Calculated minimum direct gaps for crystals that contain gallium

The table below lists the minimum direct gaps of 11 crystals that contain gallium, calculated with revPBE+D3(BJ) in Quantum ESPRESSO. The crystal structures were relaxed beforehand with PBE. The mean atomic mass column is derived from the formula of each crystal, not calculated.

| crystal | minimum direct gap (eV) | mean atomic mass (u) |
|---|---|---|
| GaBP2 (P-4m2) | 0.377 | 35.6 |
| GaAlSb2 (P-4m2) | 0.429 | 85.1 |
| Ga3As2P (I-4m2) | 0.675 | 65.0 |
| GaAlAs2 (P-4m2) | 0.947 | 61.6 |
| GaBiO4 (P3_121) | 1.118 | 57.1 |
| Al4GaP5 (I-4m2) | 1.771 | 33.3 |
| GaSbO4 (P3_121) | 2.347 | 42.6 |
| Ga2O3 (R-3c) | 2.718 | 37.5 |
| GaAlN2 (P-4m2) | 2.736 | 31.2 |
| AlGaO3 (C2/m) | 3.182 | 28.9 |
| GaPO4 (P3_121) | 4.738 | 27.4 |

Crystals with a larger minimum direct gap tend to have a lower mean atomic mass. An exception: GaAlAs2 has a larger minimum direct gap than GaBP2 (0.947 eV and 0.377 eV), but the mean atomic mass of GaAlAs2, 61.6 u, is higher than that of GaBP2, 35.6 u. At one end of the minimum direct gap range stands GaPO4 with 4.738 eV. At the other end stands GaBP2 with 0.377 eV.